Calculated band gap and surface energy for films with (010) faces

Here we turn to 10 films with (010) faces. Their band gap and surface energy, as calculated with PBE in GPAW 26.7.0, are listed in the table that follows.

```
crystal         crystal structure    film  band gap (eV)  surface energy (J/m²)
NbMnB2(010)                  Amm2   9.6 Å          0.000                  3.332
Hf2CN(010)                   Pmmn   9.2 Å          0.000                  1.575
GeSn(010)                    Fmmm   5.5 Å          0.000                  0.385
Al7Cu(010)                   Cmmm   5.8 Å          0.000                  0.929
Pt3Te2Se4(010)               C2/m   7.7 Å          0.000                  0.721
AlIn2As3(010)                  Cc   6.4 Å          0.470                  0.591
Ca4TeCI2(010)                C2/m  10.4 Å          0.549                  0.431
In4SbAsP2(010)                 Cm   4.4 Å          1.546                  0.363
MgV2O6(010)                  C2/m   6.9 Å          2.825                  0.351
CaMgF4(010)                  Cmmm  10.7 Å          5.634                  0.499
```

We can see a general tendency here: where the band gap is larger, the surface energy is mostly lower. AlIn2As3(010) is one case that doesn't fit. Its band gap of 0.470 eV is larger than the 0.000 eV of GeSn(010). Its surface energy of 0.591 J/m² is higher than the 0.385 J/m² of GeSn(010).